**Formation energy, density of states near the Fermi level, density and volume per atom for a set of crystals that contain nickel**

For 11 crystals that contain nickel, the formation energy, density of states near the Fermi level, density and volume per atom were calculated with PBE using SIESTA. The results are given below.

```json
[
  {"crystal": "MnFeNi6", "structure": "P4/mmm", "formation energy (eV/atom)": -0.12, "DOS within 0.2 eV of the Fermi level (states/eV per atom)": 0.69, "density (g/cm³)": 8.536, "volume per atom (Å³)": 11.3},
  {"crystal": "CoNi2RuGe4", "structure": "Pm", "formation energy (eV/atom)": -0.20, "DOS within 0.2 eV of the Fermi level (states/eV per atom)": 0.45, "density (g/cm³)": 8.346, "volume per atom (Å³)": 14.1},
  {"crystal": "Ni2RuGe", "structure": "Heusler", "formation energy (eV/atom)": 0.11, "DOS within 0.2 eV of the Fermi level (states/eV per atom)": 1.32, "density (g/cm³)": 9.588, "volume per atom (Å³)": 12.6},
  {"crystal": "Ni6SiS2", "structure": "I4mm", "formation energy (eV/atom)": -0.36, "DOS within 0.2 eV of the Fermi level (states/eV per atom)": 0.63, "density (g/cm³)": 6.608, "volume per atom (Å³)": 12.4},
  {"crystal": "CoNiSiGe", "structure": "P2_1/m", "formation energy (eV/atom)": -0.35, "DOS within 0.2 eV of the Fermi level (states/eV per atom)": 0.39, "density (g/cm³)": 7.006, "volume per atom (Å³)": 12.9},
  {"crystal": "Ni2BiSb", "structure": "P-6m2", "formation energy (eV/atom)": 0.06, "DOS within 0.2 eV of the Fermi level (states/eV per atom)": 0.68, "density (g/cm³)": 9.826, "volume per atom (Å³)": 18.9},
  {"crystal": "Al4NiCu2Ir", "structure": "Pmmm", "formation energy (eV/atom)": -0.51, "DOS within 0.2 eV of the Fermi level (states/eV per atom)": 0.34, "density (g/cm³)": 7.622, "volume per atom (Å³)": 13.2},
  {"crystal": "NiPt", "structure": "P4/mmm", "formation energy (eV/atom)": -0.09, "DOS within 0.2 eV of the Fermi level (states/eV per atom)": 1.46, "density (g/cm³)": 15.676, "volume per atom (Å³)": 13.4},
  {"crystal": "Al4Ni3Ag", "structure": "Cmmm", "formation energy (eV/atom)": -0.47, "DOS within 0.2 eV of the Fermi level (states/eV per atom)": 0.34, "density (g/cm³)": 6.136, "volume per atom (Å³)": 13.3},
  {"crystal": "Ni3PtSiGe3", "structure": "Pm", "formation energy (eV/atom)": -0.35, "DOS within 0.2 eV of the Fermi level (states/eV per atom)": 0.34, "density (g/cm³)": 8.950, "volume per atom (Å³)": 14.3},
  {"crystal": "Ni2Pt2SiGe3", "structure": "Pm", "formation energy (eV/atom)": -0.40, "DOS within 0.2 eV of the Fermi level (states/eV per atom)": 0.31, "density (g/cm³)": 10.382, "volume per atom (Å³)": 15.1}
]
```

Of the crystals listed, Ni2RuGe has the highest formation energy (0.11 eV/atom) and Al4NiCu2Ir the lowest formation energy (-0.51 eV/atom). As a rule, though with exceptions, the crystals with a higher density of states near the Fermi level also have a higher formation energy. The tendency does not hold for Al4NiCu2Ir and Ni2Pt2SiGe3. Although Al4NiCu2Ir has the higher density of states near the Fermi level, 0.34 states/eV per atom compared with 0.31 states/eV per atom, its formation energy of -0.51 eV/atom is lower than the -0.40 eV/atom of Ni2Pt2SiGe3. The 4 crystals that contain silicon have a mean formation energy of -0.36 eV/atom, the others one of -0.17 eV/atom.